A table of crystals that contain boron and their band gaps

Here are 9 crystals that contain boron with their band gaps. None of these numbers were measured. They come from HSE06 calculations run in the unnamed plane-wave code. A separate method, PBE, was used earlier to relax the crystal structures. The mean atomic mass is bookkeeping. It follows from the formula of each crystal.

```
crystal	band gap (eV)	mean atomic mass (u)
AuBO2 (R-3m)	0.0	60
In3B2N5 (R3m)	1.4	44
AuB3O6 (C2)	0.0	33
VMnB2S6 (R-3)	0.0	32
LuB3O6 (C2)	6.7	30
Y2Al3BN6 (P3m1)	2.9	29
Al3Ga2BN6 (P3m1)	4.0	26
BP (R-3m)	1.5	21
ScB3O6 (C2)	6.2	17
```

Sort the crystals by band gap, and the mean atomic mass mostly falls as you go. The tendency does not hold for LuB3O6 and BP. With 6.7 eV against 1.5 eV, LuB3O6 has the larger band gap, but with 30 u against 21 u, its mean atomic mass is higher.